This entry covers 9 crystals of the ReO3 type. Their Debye temperature and volume per atom were calculated with PBEsol, using VASP.

```
crystal  elastic Debye temperature (K)  volume per atom (Å³)
AlF3                            754.53                11.743
TcO3                            722.21                12.868
MoO3                            715.55                13.611
WO3                             598.19                13.807
ReO3                            590.85                13.370
ScF3                            531.97                16.320
InF3                            381.02                17.810
WSe3                            249.25                29.213
Au3N                            168.90                19.053
```

The largest volume per atom here is 29.213 Å³, for WSe3. The smallest is 11.743 Å³, for AlF3. A higher Debye temperature usually goes with a smaller volume per atom here. This is a tendency, not a strict rule. MoO3 and ReO3 do not fit the tendency. The Debye temperature is 715.55 K for MoO3 and 590.85 K for ReO3. The volume per atom is 13.611 Å³ for MoO3 and 13.370 Å³ for ReO3, so the volume per atom of MoO3 is larger. Split the table into the 4 crystals that contain oxygen and the rest. The mean volume per atom is 13.414 Å³ for the first group and 18.828 Å³ for the second.